Values of ionisation energy and band gap calculated for films that contain indium

The ionisation energy and band gap reported here for 16 films that contain indium are calculated values. They were obtained with the unnamed code, using HSEsol. The crystal structures were relaxed beforehand with PBEsol.

```
crystal             crystal structure    film  ionisation energy (eV)  band gap (eV)
InAlN2(11-20)                    R-3m   6.2 Å                   5.018            0.4
In2Ag3BiO6(010)                  C2/m  15.3 Å                   5.607            2.5
Sc4InN5(110)                     C2/m  12.1 Å                   4.458            1.7
Al3InSb3As(11-20)                 R3m  13.0 Å                   5.077            0.8
YSc2In2N5(100)                   C2/m  18.7 Å                   5.243            0.2
Al2GaInN4(100)                    I-4   9.1 Å                   5.319            1.1
Ga4InAs5(11-20)                   R3m   8.1 Å                   5.376            1.6
In2TlP3(11-20)                   P3m1   8.4 Å                   5.563            1.6
Ga2In3As2P3(11-20)                R3m   8.2 Å                   5.542            1.7
Ga2InAs3(100)                    Imm2   8.2 Å                   5.358            1.6
AlInCu2O4(10-10)                P-3m1  13.3 Å                   5.638            1.6
InN(10-10)                   wurtzite  15.3 Å                   5.689            0.8
GaIn2Sb2As(100)                  Imm2   8.8 Å                   4.973            1.3
InAgO2(11-20)                    R-3m   8.2 Å                   5.782            1.7
AlInSbAs(11-20)                  P3m1   8.6 Å                   5.474            1.8
YSc2InN4(100)                   I-4m2  11.6 Å                   4.257            1.9
```

The ionisation energy does not follow the band gap in any clear way for these crystals. Averaged over the 3 crystals that contain oxygen, the band gap is 1.9 eV. For the other crystals, the average is 1.3 eV. With 2.5 eV, In2Ag3BiO6(010) has the largest band gap of all crystals in the table, whereas the band gap of YSc2In2N5(100) is smallest, at 0.2 eV.